### Crystals of space group P6_3/mmc: minimum optical phonon frequency, maximum zone-centre phonon frequency without LO shift and formation energy

This table holds calculated minimum optical phonon frequency, maximum zone-centre phonon frequency without LO shift and formation energy for 12 crystals of space group P6_3/mmc. The method is PET-MAD-S 1.6, the program UPET.

| crystal | min. optical phonon at Γ (cm⁻¹) | max. phonon at Γ, no LO shift (cm⁻¹) | formation energy (eV/atom) |
|---|---|---|---|
| SrPdP | 71 | 283.15 | -1.1250 |
| HfTiSi | 118 | 322.73 | -0.5523 |
| HfBeSi | 136 | 738.41 | -0.6806 |
| BeInAs | -29 | 588.45 | -0.0120 |
| Zr2RuC | 57 | 539.24 | -0.6036 |
| CdCuSi | 23 | 317.83 | 0.2486 |
| TaPbS2 | 11 | 370.65 | -1.0368 |
| LiTaS2 | -148 | 581.49 | -1.2425 |
| Sn2SN2 | -37 | 602.30 | 0.1161 |
| BeAgAs | -61 | 581.70 | 0.0949 |
| SrIn2P2 | 35 | 283.03 | -0.7812 |
| Nb2BP | 119 | 598.50 | -0.9688 |

The highest formation energy in the table belongs to CdCuSi, 0.2486 eV/atom, the lowest to LiTaS2, -1.2425 eV/atom. Sorting by formation energy leaves the maximum zone-centre phonon frequency without LO shift without any clear pattern. For the 3 crystals that contain phosphorus, the mean formation energy is -0.9583 eV/atom. For the rest it is -0.4076 eV/atom.

A phonon frequency given here as negative is imaginary. The structure in question is therefore not stable in this form.